Computed values: density and density of states near the Fermi level of crystals that contain tungsten

Below you will find 13 crystals that contain tungsten. Their density and density of states near the Fermi level were calculated with PBE+D3(BJ), and VASP was the program used.

```
crystal,structure,density (g/cm³),DOS within 0.2 eV of the Fermi level (states/eV per atom)
NbWS4,P-6m2,6.23,0.42
WMoS4,P2/m,6.63,0.34
NbWSeS3,Cm,6.80,0.45
VWO4,P-6m2,7.50,0.31
TaWS4,Cm,7.62,0.41
RuWAs2Cl2,P-6m2,7.79,0.48
HfWSe2S2,P3m1,7.89,0.16
ReWS4,P-6m2,8.04,0.59
NbWTe2Se2,P-6m2,8.50,0.80
TaWSe3S,P3m1,8.80,0.44
ReWSe4,Cm,9.62,0.39
WSeC,Pmn2_1,9.98,0.36
WN,I4/mmm,13.98,0.40
```

In this set of crystals, the density of states near the Fermi level does not tell us much about the density. The two show no clear connection. If we average separately, the 3 crystals that contain niobium reach a mean density of states near the Fermi level of 0.56 states/eV per atom, and the rest reach 0.39 states/eV per atom. A quick scan shows that the density of states near the Fermi level ranges from 0.16 states/eV per atom for HfWSe2S2 up to 0.80 states/eV per atom for NbWTe2Se2. Remember that some of these crystals exist only on paper, and calculations of this kind do not show whether all of them can be made.